### Computed band gaps for a set of crystals of three elements

The table below lists the band gaps of 20 crystals of three elements, calculated with r2SCAN in GPAW 26.7.0. Structural relaxation was carried out beforehand with a different method, PBEsol. Unlike the other columns, the mean atomic mass is not a result of the calculations but is obtained from the formula of each crystal.

| crystal | structure | band gap (eV) | mean atomic mass (u) |
|---|---|---|---|
| MnZnTe2 | R-3m | 0.0 | 93.88 |
| Au3BrCl2 | I4/mmm | 0.0 | 123.62 |
| Sc6CoTe2 | P-62m | 0.0 | 64.87 |
| Cu3AgRh2 | Pm | 0.0 | 84.05 |
| CdNi3C | Pm-3m | 0.0 | 60.10 |
| Al2GaCo3 | P4/mmm | 0.0 | 50.08 |
| CuAuSn2 | P3m1 | 0.0 | 124.48 |
| Ga3SbAs2 | P3m1 | 0.0 | 80.13 |
| VRuSb | half-Heusler | 0.4 | 91.26 |
| Cu2PbO2 | C2/c | 0.7 | 73.26 |
| YInN2 | P-4m2 | 0.9 | 57.94 |
| GaIn2P3 | P3m1 | 1.0 | 65.38 |
| Tl2MoO6 | P-31m | 1.4 | 66.74 |
| LiGaS2 | Pmn2_1 | 1.9 | 35.20 |
| InAlN2 | R-3m | 2.5 | 42.45 |
| LiGaSe2 | I-42d | 2.7 | 58.65 |
| Ga3AlN4 | P3m1 | 3.0 | 36.52 |
| Mg2ZnO3 | P-3m1 | 3.9 | 27.00 |
| NaLi3S2 | Pn-3m | 4.0 | 17.99 |
| Y3TaO7 | C222_1 | 4.0 | 50.88 |

- With mean atomic mass values of 50.08 u and 50.88 u, Al2GaCo3 and Y3TaO7 are almost indistinguishable in this respect, whereas their band gap values, 0.0 eV and 4.0 eV, are clearly distinct.
- The data suggest an inverse tendency: where the mean atomic mass is higher, the band gap is usually smaller.
- An exception is Tl2MoO6. Its mean atomic mass (66.74 u) is higher than that of Al2GaCo3 (50.08 u), yet its band gap, 1.4 eV, is larger than the 0.0 eV of Al2GaCo3.
- The comparison of VRuSb with Sc6CoTe2 gives a further exception. With 91.26 u, the mean atomic mass of VRuSb is higher than the 64.87 u of Sc6CoTe2, whereas the band gap of VRuSb, at 0.4 eV, is larger than that of Sc6CoTe2, at 0.0 eV.
- The mean band gap is 2.9 eV for the 3 entries that contain lithium and 1.0 eV for all other entries.